Using GPAW and PBEsol, we calculated the mean nearest-neighbour distance, density of states near the Fermi level and surface energy of 12 films that contain gallium, and the table that follows lists them for each crystal.

| crystal | crystal structure | film | mean nearest-neighbour distance (Å) | DOS within 0.2 eV of the Fermi level (states/eV per atom) | surface energy (J/m²) |
|---|---|---|---|---|---|
| TiMnGa2(110) | Pmmm | 4.4 Å | 2.64 | 0.972 | 1.5 |
| V2Ga5(100) | P4/mbm | 8.9 Å | 2.57 | 0.829 | 1.8 |
| ScNbGa2(110) | P4/mmm | 8.2 Å | 2.81 | 0.769 | 1.4 |
| HfGaCo(10-10) | P-62m | 17.9 Å | 2.51 | 0.752 | 2.4 |
| SrGaCu2(11-20) | R-3m | 6.4 Å | 2.59 | 0.628 | 1.1 |
| Ga5W2(100) | P4/mbm | 9.1 Å | 2.60 | 0.493 | 1.7 |
| Al2GaInTe3Se(010) | Immm | 11.7 Å | 2.80 | 0.423 | 0.3 |
| Al2GaAs3(001) | Immm | 11.2 Å | 2.54 | 0.388 | 0.8 |
| YGa3(111) | Cu3Au type | 9.7 Å | 2.91 | 0.386 | 1.1 |
| ZrGa2(010) | Cmmm | 6.4 Å | 2.79 | 0.361 | 1.4 |
| Li2GaAu(110) | F-43m | 4.4 Å | 2.58 | 0.282 | 0.8 |
| GaIn2Te2Se(11-20) | P3m1 | 8.4 Å | 2.74 | 0.235 | 0.3 |

The density of states near the Fermi level is highest for TiMnGa2(110), at 0.972 states/eV per atom, and lowest for GaIn2Te2Se(11-20), at 0.235 states/eV per atom. As a rule, though not without exceptions, the crystals whose surface energy is higher are also those whose density of states near the Fermi level is higher. Contrary to this tendency, HfGaCo(10-10) has a higher surface energy than TiMnGa2(110) (2.4 J/m² against 1.5 J/m²), while its density of states near the Fermi level is lower (0.752 states/eV per atom against 0.972 states/eV per atom).